**Crystals that contain cobalt: computed formation energies**

Below you will find formation energies of 11 crystals that contain cobalt. The numbers come from PBEsol calculations run in GPAW. The mean atomic mass in the table is not a calculated result. It follows directly from the formula.

| crystal | formation energy (eV/atom) | mean atomic mass (u) |
|---|---|---|
| FeCo2Ni2Pd3 (Pm) | 0.0277 | 76.3 |
| CoPt (Pmma) | −0.0624 | 127.0 |
| CoSbS (P2_13) | −0.4821 | 70.9 |
| Al2CoIr (Pmma) | −0.5668 | 76.3 |
| CoAg2Sn (Heusler) | 0.3365 | 98.3 |
| FeCoNi6 (P4/mmm) | −0.0266 | 58.4 |
| Zr6Ga2Co (P-62m) | −0.4481 | 82.9 |
| Fe3Co8Pd (P2/m) | 0.0350 | 62.1 |
| CoAgO2 (R-3m) | −0.8100 | 49.7 |
| TaCo2 (P6_3/mmc) | −0.2582 | 99.6 |
| KCo2SbAs (I4mm) | −0.2808 | 70.7 |

There is no obvious pattern connecting formation energy with mean atomic mass in the table. Of all the crystals listed, CoAg2Sn has the highest formation energy (0.3365 eV/atom) and CoAgO2 the lowest (−0.8100 eV/atom). For formation energy, the mean is 0.0120 eV/atom across the 3 crystals that contain iron and −0.3215 eV/atom across the others.